# Results for point defects in crystals that contain titanium: calculated change in volume per atom, maximum atomic spin moment, gap between filled and empty levels and distance to the site's neighbours

Listed below are the change in volume per atom, maximum atomic spin moment, gap between filled and empty levels and distance to the site's neighbours of 17 point defects in crystals that contain titanium, as obtained from calculations at the PBEsol level with Quantum ESPRESSO.

| crystal | crystal structure | defect | change in volume (%) | max. spin moment of an atom (μB) | gap between filled and empty levels (eV) | mean distance to neighbours (Å) |
|---|---|---|---|---|---|---|
| Cs2TiF6 | P-3m1 | 5.56% O | 0.5 | 0.750 | 0.833 | 1.905 |
| TiSi3O8 | Immm | N-doped, cell of 36 atoms | 0.7 | 0.525 | 0.711 | 1.858 |
| ZrHfTi2O8 | Cmm2 | 3.12% P | 3.5 | 0.326 | 0.547 | 2.456 |
| TiSiO4 | P2/c | 12.5% N | 1.5 | 0.537 | 0.469 | 1.892 |
| BaTiO3 | R3m | 4.76% N | 0.6 | 0.525 | 0.404 | 1.978 |
| PbTiO3 | P4mm | V-doped, cell of 40 atoms | 0.3 | 0.576 | 0.338 | 1.890 |
| TiSiN2O | Cc | 25% Cl | 3.4 | 0.316 | 0.208 | 2.302 |
| TiO2 | Pbcn | V-doped, cell of 24 atoms | -0.4 | 0.633 | 0.202 | 1.933 |
| BaSrTi2O6 | I4mm | N-doped, cell of 40 atoms | 0.2 | 0.497 | 0.120 | 1.940 |
| Sr3ZrTi2O9 | P-3m1 | Bi-doped, cell of 45 atoms | 3.5 | 0.117 | 0.112 | 2.170 |
| ZrTiO4 | I-4m2 | Sc-doped, −1% biaxial strain in the (001) plane, cell of 30 atoms | 1.3 | 0.185 | 0.039 | 2.071 |
| HfTi3O8 | P2 | 12.5% F | 2.4 | 0.313 | 0.000 | 2.147 |
| HfTiO4 | Pmn2_1 | Sc-doped, cell of 24 atoms | 2.6 | 0.125 | 0.000 | 2.041 |
| Sr2ZrTiO6 | I4/m | 4.17% N | 0.5 | 0.450 | 0.000 | 2.039 |
| Cs2TiCl6 | Fm-3m | O-doped, cell of 36 atoms | -1.0 | 0.221 | 0.000 | 1.651 |
| Hf3TiO8 | P-43m | Ta-doped, cell of 48 atoms | 0.4 | 0.224 | 0.000 | 1.896 |
| TiSnS4 | I-4 | Ga-doped, cell of 30 atoms | -1.6 | 0.089 | 0.000 | 2.279 |

For most pairs of crystals in the table, the one with the larger maximum atomic spin moment also has the larger gap between filled and empty levels. V-doped TiO2 and ZrHfTi2O8 with 3.12% P go against this tendency. V-doped TiO2 has the larger maximum atomic spin moment of the two (0.633 μB against 0.326 μB). Yet its gap between filled and empty levels is smaller: 0.202 eV against 0.547 eV. The tendency is also not borne out by HfTi3O8 with 12.5% F and Bi-doped Sr3ZrTi2O9. In this case the crystal with the larger maximum atomic spin moment, HfTi3O8 with 12.5% F at 0.313 μB versus 0.117 μB, has the smaller gap between filled and empty levels, 0.000 eV against 0.112 eV. With a maximum atomic spin moment of 0.750 μB, Cs2TiF6 with 5.56% O stands at the top of the set. Ga-doped TiSnS4 stands at the bottom, with 0.089 μB.